Listed here are 8 crystals of space group I4/mcm that contain lead with their band gap and volume per atom, each obtained from an r2SCAN calculation in VASP 6.6.1.

| crystal | band gap (eV) | volume per atom (Å³) |
|---|---|---|
| CsPbBr3 | 2.2 | 40.450 |
| Tl4PbTe3 | 0.5 | 33.401 |
| PbS2 | 0.3 | 23.805 |
| ZnPbTe2 | 0.2 | 28.631 |
| RhPb2 | 0.0 | 22.240 |
| AuPb2 | 0.0 | 26.244 |
| ZnPbSe2 | 0.0 | 23.648 |
| ZnPbS2 | 0.0 | 21.021 |

The largest volume per atom in the table belongs to CsPbBr3, at 40.450 Å³, and the smallest to ZnPbS2, at 21.021 Å³. As a rule, a larger volume per atom goes along with a larger band gap in this table. For ZnPbTe2 and PbS2, things go the other way: ZnPbTe2 leads in volume per atom with 28.631 Å³ against 23.805 Å³, but its band gap is smaller, at 0.2 eV compared with 0.3 eV.